The table lists 13 point defects in crystals that contain sulfur with their outward shift of the neighbours and maximum shift of a host atom. All values were calculated with PBEsol in VASP.

| crystal | crystal structure | defect | mean outward shift of neighbours (Å) | max. shift of a host atom (Å) |
|---|---|---|---|---|
| PtS | P4_2/mmc | Pt vacancy, +1.5% biaxial strain in the (001) plane, cell of 31 atoms | 0.01 | 0.134 |
| Zn6Se5S | Cm | Zn vacancy (site 4 of 6), cell of 23 atoms | -0.13 | 0.140 |
| SnPbSeS | R3m | Sn vacancy, cell of 27 atoms | 0.10 | 0.173 |
| AlGaIn2S6 | R3 | Al-on-In antisite (site 2 of 2), cell of 30 atoms | -0.14 | 0.178 |
| MgAl2S4 | Pnma | Mg vacancy, cell of 27 atoms | 0.04 | 0.183 |
| ZnCu2GeS4 | I-42m | Ge vacancy, cell of 31 atoms | -0.14 | 0.191 |
| InAgS2 | I-42d | In-on-Ag antisite, cell of 32 atoms | 0.20 | 0.211 |
| TaS2 | – | S-on-Ta antisite, sheet, cell of 36 atoms | 0.10 | 0.239 |
| CdBiS2Br | C2/m | S vacancy (4-fold site), cell of 29 atoms | -0.12 | 0.327 |
| Sn2SO3 | R-3m | S-on-Sn antisite (6-fold site), cell of 24 atoms | -0.02 | 0.498 |
| PdSeS | P2_1/c | S vacancy, cell of 23 atoms | 0.00 | 0.534 |
| Mg2SeS | Cm | Mg vacancy (site 6 of 6), cell of 35 atoms | -0.28 | 1.211 |
| ZnHgSeS | R3m | Hg-on-S antisite, cell of 28 atoms | 0.16 | 1.467 |

At the top of the range lies the In-on-Ag antisite in InAgS2, with an outward shift of the neighbours of 0.20 Å. At the bottom lies the Mg vacancy in Mg2SeS, with -0.28 Å. No clear connection between the outward shift of the neighbours and the maximum shift of a host atom can be seen here.